Table of ionisation energy and mean nearest-neighbour distance for films with (10-10) faces

The table lists ionisation energy and mean nearest-neighbour distance for 16 films with (10-10) faces, all calculated with PBEsol in Quantum ESPRESSO.

```json
[
  {"crystal": "SiO2(10-10)", "crystal structure": "P3_121", "film": "10.0 Å", "ionisation energy (eV)": 7.96, "mean nearest-neighbour distance (Å)": 1.60},
  {"crystal": "AlN(10-10)", "crystal structure": "wurtzite", "film": "13.5 Å", "ionisation energy (eV)": 5.73, "mean nearest-neighbour distance (Å)": 1.85},
  {"crystal": "GaN(10-10)", "crystal structure": "wurtzite", "film": "8.3 Å", "ionisation energy (eV)": 5.75, "mean nearest-neighbour distance (Å)": 1.87},
  {"crystal": "ScAlN2(10-10)", "crystal structure": "R-3m", "film": "4.4 Å", "ionisation energy (eV)": 3.53, "mean nearest-neighbour distance (Å)": 1.93},
  {"crystal": "ScGa2InO6(10-10)", "crystal structure": "P-3m1", "film": "5.7 Å", "ionisation energy (eV)": 6.72, "mean nearest-neighbour distance (Å)": 1.94},
  {"crystal": "GaInO3(10-10)", "crystal structure": "P6_3/mmc", "film": "5.8 Å", "ionisation energy (eV)": 6.38, "mean nearest-neighbour distance (Å)": 1.96},
  {"crystal": "BaZnO2(10-10)", "crystal structure": "P3_121", "film": "6.8 Å", "ionisation energy (eV)": 4.24, "mean nearest-neighbour distance (Å)": 2.05},
  {"crystal": "ZnS(10-10)", "crystal structure": "wurtzite", "film": "6.6 Å", "ionisation energy (eV)": 5.97, "mean nearest-neighbour distance (Å)": 2.24},
  {"crystal": "AlP(10-10)", "crystal structure": "wurtzite", "film": "6.7 Å", "ionisation energy (eV)": 5.77, "mean nearest-neighbour distance (Å)": 2.30},
  {"crystal": "Zn2SeS(10-10)", "crystal structure": "P6_3mc", "film": "16.8 Å", "ionisation energy (eV)": 5.52, "mean nearest-neighbour distance (Å)": 2.32},
  {"crystal": "ZnSe(10-10)", "crystal structure": "wurtzite", "film": "6.9 Å", "ionisation energy (eV)": 5.68, "mean nearest-neighbour distance (Å)": 2.37},
  {"crystal": "AlAs(10-10)", "crystal structure": "–", "film": "14 Å, As at the surface", "ionisation energy (eV)": 5.35, "mean nearest-neighbour distance (Å)": 2.43},
  {"crystal": "CdS(10-10)", "crystal structure": "wurtzite", "film": "7.2 Å", "ionisation energy (eV)": 5.93, "mean nearest-neighbour distance (Å)": 2.45},
  {"crystal": "CdPbS2(10-10)", "crystal structure": "R-3m", "film": "4.6 Å", "ionisation energy (eV)": 5.22, "mean nearest-neighbour distance (Å)": 2.59},
  {"crystal": "KSnAs(10-10)", "crystal structure": "P6_3mc", "film": "7.1 Å", "ionisation energy (eV)": 3.21, "mean nearest-neighbour distance (Å)": 2.84},
  {"crystal": "BaCl2(10-10)", "crystal structure": "P-62m", "film": "13.9 Å", "ionisation energy (eV)": 6.86, "mean nearest-neighbour distance (Å)": 3.04}
]
```

At the top of the range sits SiO2(10-10), with an ionisation energy of 7.96 eV. KSnAs(10-10) is at the bottom with 3.21 eV. Plotted against each other, mean nearest-neighbour distance and ionisation energy scatter without a clear trend in this set. Although ScAlN2(10-10) and GaInO3(10-10) hardly differ in mean nearest-neighbour distance (1.93 Å versus 1.96 Å), their ionisation energy values, 3.53 eV and 6.38 eV, are clearly different.